**Calculated minimum direct gap, formation energy, effective electron mass and effective hole mass of crystals of space group C2/m**

The following table gives calculated values of minimum direct gap, formation energy, effective electron mass and effective hole mass for 8 crystals of space group C2/m. The calculations were carried out in VASP at the LDA level.

```
crystal     minimum direct gap (eV)  formation energy (eV/atom)  electron mass (mₑ)  hole mass (mₑ)
Sc3GaIn2N6                      0.8                       -1.14                 0.2             0.6
Sc3Ga2N5                        1.4                       -1.48                 0.5             0.5
LiAsI4                          1.4                       -0.89                 0.3             0.8
Hf2SiGeO8                       1.6                       -3.17                 0.4             1.7
HfSiGe2O8                       2.5                       -2.75                 0.4             1.5
TiO2                            3.0                       -3.45                 1.9             3.8
AlGaO3                          3.4                       -2.86                 0.3             4.0
Lu2AlGaO6                       4.0                       -3.40                 0.4             2.1
```

The formation energy spans a range from -3.45 eV/atom for TiO2 up to -0.89 eV/atom for LiAsI4. A general tendency emerges from the data, in that a smaller minimum direct gap is usually found in crystals with a higher formation energy. An exception to the trend appears when LiAsI4 is compared with Sc3GaIn2N6. The formation energy of LiAsI4, -0.89 eV/atom, is higher than that of Sc3GaIn2N6, -1.14 eV/atom, and still its minimum direct gap is larger, 1.4 eV against 0.8 eV. Averaged over the 5 crystals that contain oxygen, the formation energy comes to -3.13 eV/atom, compared with -1.17 eV/atom for the others.